Calculated distance to the site's neighbours and change in volume per atom across aluminium-doped crystals

For 8 aluminium-doped crystals, the table gives the distance to the site's neighbours and change in volume per atom that SevenNet yields at the SevenNet-l3i5 level.

```
crystal,crystal structure,defect,mean distance to neighbours (Å),change in volume (%)
ZnCdO2,P3m1,"Al-doped, cell of 48 atoms",1.81,-1.7
ZnSiN2,P3m1,"Al-doped, cell of 36 atoms",1.88,-0.8
Si4GeSnC4,Cm,"Al-doped, cell of 30 atoms",2.04,0.6
CrMo3N4,P-3m1,"Al-doped, cell of 32 atoms",2.08,-0.1
ZnS,P6_3mc,"Al-doped, cell of 36 atoms",2.30,0.2
MgZnSe2,R-3m,"Al-doped, cell of 28 atoms",2.61,-0.3
GaIn3Te4,I-42m,"Al-doped, cell of 32 atoms",2.68,0.2
Ti6Sn2B,P-62m,"Al-doped, cell of 27 atoms",2.81,-1.0
```

Across the table, the distance to the site's neighbours gives no clear guide to the change in volume per atom. The table places Al-doped Ti6Sn2B at the top in distance to the site's neighbours, with 2.81 Å, and Al-doped ZnCdO2 at the bottom, with 1.81 Å.